Elastic constant C33 and maximum zone-centre phonon frequency without LO shift: calculated values for crystals of space group R3m

For 12 crystals of space group R3m, the elastic constant C33 and maximum zone-centre phonon frequency without LO shift were calculated with r2SCAN in the unnamed plane-wave code. The results are listed in the table below.

```
crystal,C33 (GPa),"max. phonon at Γ, no LO shift (cm⁻¹)"
ZnSiN2,381.5,1025.0
TiSiC2,386.6,767.1
NbRuCN,308.5,743.6
MgGaInO4,253.1,669.0
ZrVWC2,462.5,665.4
ZnBe3SeS3,193.4,620.1
ZnBe3Te2S2,149.9,597.8
KNbO3,231.5,592.0
AlIn3Sb3P,99.0,349.4
WMoGe,386.0,240.4
Hg2TeSe,72.1,158.6
GeTe,30.3,157.5
```

Sorted by maximum zone-centre phonon frequency without LO shift, the crystals fall roughly into the same order by elastic constant C33. A higher maximum zone-centre phonon frequency without LO shift usually comes with a higher elastic constant C33. ZnBe3SeS3 and WMoGe run against this tendency. Although the maximum zone-centre phonon frequency without LO shift of ZnBe3SeS3 is higher, 620.1 cm⁻¹ as against 240.4 cm⁻¹, its elastic constant C33 (193.4 GPa) is lower than that of WMoGe (386.0 GPa). Compare MgGaInO4 and ZrVWC2. Their maximum zone-centre phonon frequencies without LO shift, 669.0 cm⁻¹ and 665.4 cm⁻¹, are close, while their elastic constants C33, 253.1 GPa and 462.5 GPa, differ markedly. The mean maximum zone-centre phonon frequency without LO shift is 304.6 cm⁻¹ for the 3 crystals that contain tellurium and 630.2 cm⁻¹ for all others. Of the crystals listed, ZnSiN2 has the highest maximum zone-centre phonon frequency without LO shift, 1025.0 cm⁻¹, and GeTe has the lowest, 157.5 cm⁻¹. Whether every crystal listed here can actually be made is not settled by such calculations, and some are known only on paper.